Listed here are 10 crystals that contain silicon together with their mean nearest-neighbour distance and transverse speed of sound, which were computed with CHGNet 0.3.0 using the chgnet package.

| crystal | mean nearest-neighbour distance (Å) | transverse speed of sound (km/s) |
|---|---|---|
| Lu2Si2O7 (C2/m) | 1.74 | 3.056 |
| Y2Si2O7 (C2/m) | 1.76 | 3.604 |
| TiZn2Ni2SiO8 (Imm2) | 1.85 | 3.011 |
| GeSiC2 (P-4m2) | 1.92 | 3.247 |
| SiGe3C4 (P-43m) | 1.94 | 2.615 |
| Si5Ge3 (Amm2) | 2.39 | 1.498 |
| Ni3Si (Cu3Au type) | 2.47 | 2.399 |
| WSi2 (P6_222) | 2.56 | 1.390 |
| WSi2 (P6_422) | 2.56 | 1.540 |
| SiSn (zinc blende) | 2.62 | 1.708 |

There is a general tendency for the transverse speed of sound to be lower in crystals whose mean nearest-neighbour distance is larger. SiSn and Si5Ge3 go against this: SiSn has the larger mean nearest-neighbour distance of the two (2.62 Å against 2.39 Å), yet its transverse speed of sound is higher (1.708 km/s against 1.498 km/s). At one end of the range stands SiSn, whose mean nearest-neighbour distance of 2.62 Å is the largest in the table, and at the other end Lu2Si2O7, with 1.74 Å.